Computed transverse speed of sound and elastic constant C11 for crystals that contain cadmium

This section records the transverse speed of sound and elastic constant C11 calculated for 15 crystals that contain cadmium. All values came from PET-OMAD-S calculations carried out in UPET.

```json
[
  {"crystal": "CdAu3 (Cu3Au type)", "transverse speed of sound (km/s)": 1.06, "C11 (GPa)": 152.00},
  {"crystal": "Be2CdS3 (I-4m2)", "transverse speed of sound (km/s)": 3.24, "C11 (GPa)": 135.25},
  {"crystal": "TiCdP2 (R3m)", "transverse speed of sound (km/s)": 1.88, "C11 (GPa)": 95.71},
  {"crystal": "Zn3CdTeS3 (P3m1)", "transverse speed of sound (km/s)": 2.23, "C11 (GPa)": 95.42},
  {"crystal": "Cd3Au (Cu3Au type)", "transverse speed of sound (km/s)": 0.74, "C11 (GPa)": 89.95},
  {"crystal": "CdS (wurtzite)", "transverse speed of sound (km/s)": 1.85, "C11 (GPa)": 83.30},
  {"crystal": "Cd3SnTe4 (P4/mmm)", "transverse speed of sound (km/s)": 1.76, "C11 (GPa)": 75.95},
  {"crystal": "MgCdAsCl (P-6m2)", "transverse speed of sound (km/s)": 1.96, "C11 (GPa)": 71.16},
  {"crystal": "CdHg3TeS3 (P3m1)", "transverse speed of sound (km/s)": 1.34, "C11 (GPa)": 68.34},
  {"crystal": "ZnCd2HgTe4 (P-4m2)", "transverse speed of sound (km/s)": 1.54, "C11 (GPa)": 65.06},
  {"crystal": "ZnCd4Te5 (R3m)", "transverse speed of sound (km/s)": 1.62, "C11 (GPa)": 63.65},
  {"crystal": "MgZnCdTe3 (P3m1)", "transverse speed of sound (km/s)": 1.70, "C11 (GPa)": 62.96},
  {"crystal": "Cd2Hg2Te3Se (R3m)", "transverse speed of sound (km/s)": 1.35, "C11 (GPa)": 62.50},
  {"crystal": "Cd3HgTe4 (P-43m)", "transverse speed of sound (km/s)": 1.40, "C11 (GPa)": 49.56},
  {"crystal": "CdPdF6 (R-3)", "transverse speed of sound (km/s)": 1.79, "C11 (GPa)": 43.54}
]
```

The highest elastic constant C11 in the table was that of CdAu3 (152.00 GPa), and the lowest was that of CdPdF6 (43.54 GPa). The values did not reveal any clear connection between the elastic constant C11 and the transverse speed of sound. The 8 crystals that contain tellurium had a mean elastic constant C11 of 67.93 GPa, compared with 95.84 GPa for the others. Not all of these crystals were necessarily accessible in practice. The calculations did not address this, and some structures were purely hypothetical.